This table holds calculated values of the surface energy, density of states near the Fermi level and work function for 7 films with (100) faces, obtained with PBEsol in the unnamed code.

| crystal | crystal structure | film | surface energy (J/m²) | DOS within 0.2 eV of the Fermi level (states/eV per atom) | work function (eV) |
|---|---|---|---|---|---|
| PtSi(100) | Pnma | 13.9 Å | 1.74 | 0.297 | 5.064 |
| SrZnAu5(100) | I-4m2 | 3.6 Å | 1.08 | 0.358 | 4.889 |
| Al5Cu3Ru2(100) | C2/m | 12.1 Å | 2.31 | 0.446 | 4.599 |
| Ti3Cr2N5(100) | C2/m | 12.6 Å | 2.61 | 0.484 | 4.565 |
| AlCu(100) | C2/m | 3.8 Å | 1.43 | 0.514 | 4.382 |
| RuSn2(100) | I4/mcm | 15.9 Å | 1.31 | 0.730 | 4.353 |
| ScZnPd(100) | Cmcm | 8.5 Å | 1.61 | 0.738 | 4.072 |

The density of states near the Fermi level is highest for ScZnPd(100), at 0.738 states/eV per atom, and lowest for PtSi(100), at 0.297 states/eV per atom. Sorting the crystals by density of states near the Fermi level gives exactly the reverse of their order by work function, without exception.